We report the density of states near the Fermi level, Fermi velocity and mean nearest-neighbour distance of 18 crystals that contain vanadium. The values were obtained from vdW-DF-cx calculations in SIESTA. The mean atomic mass follows from the formula alone and does not come from the calculations.

```
crystal,mean atomic mass (u),DOS within 0.2 eV of the Fermi level (states/eV per atom),mean Fermi velocity (×10⁵ m/s),mean nearest-neighbour distance (Å)
VH2 (fluorite),18,0.5,3.48,1.810
VB2 (P6/mmm),24,0.4,4.95,1.920
VN (rock salt),32,0.8,4.43,2.048
VC (rock salt),31,0.6,4.78,2.069
NbVC (P3m1),52,0.6,2.46,2.087
VS2 (CdI2 type),38,0.7,3.25,2.350
V2MnFe (P4/mmm),53,1.0,2.48,2.461
V2MnNi (P4/mmm),54,1.3,2.33,2.470
V2MnRu (P4/mmm),64,0.8,2.98,2.501
NbVSi2 (Immm),50,0.6,5.32,2.521
VSi2 (I4/mmm),36,0.4,5.06,2.564
ZrVSi2 (Immm),50,0.6,4.67,2.569
VAl (Cmmm),39,0.6,3.73,2.643
NbV (Cmmm),72,1.5,4.11,2.655
TaV (Cmmm),116,1.6,4.03,2.677
TaVW2 (P4/mmm),150,0.8,5.92,2.725
ZrV (Cmmm),71,1.8,3.39,2.758
HfV (CsCl type),115,1.5,3.12,2.838
```

A higher mean atomic mass generally goes with a larger mean nearest-neighbour distance, although not in every case. A departure from this pattern appears for NbVC and VSi2. The mean atomic mass is higher for NbVC (52 u) than for VSi2 (36 u), yet the mean nearest-neighbour distance is smaller for NbVC (2.087 Å) than for VSi2 (2.564 Å).